## Energy above the bulk and minimum direct gap of sheets that contain indium

We ran rev-vdW-DF2 calculations in Quantum ESPRESSO on 10 sheets that contain indium, and the table shows the resulting energy above the bulk and minimum direct gap.

| crystal | form | energy above the bulk (J/m²) | minimum direct gap (eV) |
|---|---|---|---|
| GaIn5Se4S2 | single layer | 0.3 | 1.6 |
| In6TeSe2S3 | 2 layers | 0.3 | 1.0 |
| AlInTeSe | 3 layers | 0.3 | 0.5 |
| InSiTe3 | 2 layers | 0.3 | 0.6 |
| In2BrCl | single layer | 0.3 | 2.5 |
| InSnBiTe4 | single layer | 0.3 | 0.7 |
| In2IBr | 3 layers | 0.3 | 1.5 |
| InI | 3 layers | 0.3 | 1.5 |
| GaInTeSe | 2 layers | 0.4 | 1.1 |
| InGeSbTe4 | single layer | 0.4 | 0.7 |

Knowing the minimum direct gap of a crystal here does not tell you much about its energy above the bulk, since the two are not related in any obvious way. Looking at the minimum direct gap, the values span from 0.5 eV for AlInTeSe to 2.5 eV for In2BrCl. Taken as a group, the 6 crystals that contain tellurium have a mean minimum direct gap of 0.8 eV, the others one of 1.8 eV.